The following table holds the mean nearest-neighbour distance and surface energy of 6 films with (11-20) faces that contain iridium. Each value was obtained from a PET-OMat-S calculation in UPET 0.3.1.

| crystal | crystal structure | film | mean nearest-neighbour distance (Å) | surface energy (J/m²) |
|---|---|---|---|---|
| IrRu(11-20) | WC type | 5.4 Å | 2.57 | 3.14 |
| PdIr(11-20) | R-3m | 6.8 Å | 2.63 | 2.07 |
| NiPd2IrSi2(11-20) | P3m1 | 4.0 Å | 2.31 | 1.53 |
| CoNiIrSi6(11-20) | P3m1 | 3.9 Å | 2.30 | 1.34 |
| IrRuSi4(11-20) | R-3m | 8.0 Å | 2.41 | 1.27 |
| CsRb3CuIrC4(11-20) | P3m1 | 5.5 Å | 2.12 | 0.12 |

Crystals with a higher surface energy tend to have a larger mean nearest-neighbour distance as well. The tendency does not hold for IrRu(11-20) and PdIr(11-20). Although the surface energy is higher for IrRu(11-20), at 3.14 J/m² compared with 2.07 J/m², its mean nearest-neighbour distance of 2.57 Å is smaller than the 2.63 Å of PdIr(11-20). Of all crystals in the table, PdIr(11-20) has the largest mean nearest-neighbour distance, at 2.63 Å. The smallest mean nearest-neighbour distance belongs to CsRb3CuIrC4(11-20), at 2.12 Å.